**Table of volume per atom and density for crystals with the cubic Laves structure that contain gold**

The following table gathers 8 crystals with the cubic Laves structure that contain gold, together with their volume per atom and density as calculated at the PBE level in the unnamed plane-wave code. The mean atomic mass in the table is not a result of the calculations, since it follows directly from the chemical formula.

| crystal | mean atomic mass (u) | volume per atom (Å³) | density (g/cm³) |
|---|---|---|---|
| Cu2Au | 108.0 | 13.98 | 12.8 |
| Li2Au | 70.3 | 14.46 | 8.1 |
| AuRh2 | 134.3 | 16.05 | 13.9 |
| Au2Pd | 166.8 | 18.52 | 15.0 |
| Ag2Au | 137.6 | 18.81 | 12.1 |
| Ta2Au | 186.3 | 18.86 | 16.4 |
| Au2Ge | 155.5 | 20.15 | 12.8 |
| CdAu2 | 168.8 | 20.30 | 13.8 |

On the whole, the mean atomic mass rises along with the volume per atom: where the volume per atom is larger, the mean atomic mass is usually higher too. Contrary to this tendency, Li2Au has a larger volume per atom than Cu2Au (14.46 Å³ against 13.98 Å³), while its mean atomic mass is lower (70.3 u against 108.0 u). The volume per atom ranges from 13.98 Å³ for Cu2Au up to 20.30 Å³ for CdAu2. In volume per atom, Ag2Au and Ta2Au hardly differ (18.81 Å³ against 18.86 Å³). In mean atomic mass, however, they do: 137.6 u for Ag2Au, 186.3 u for Ta2Au.

Because PBE usually gives volumes slightly larger than measured ones, the densities it yields are slightly too low.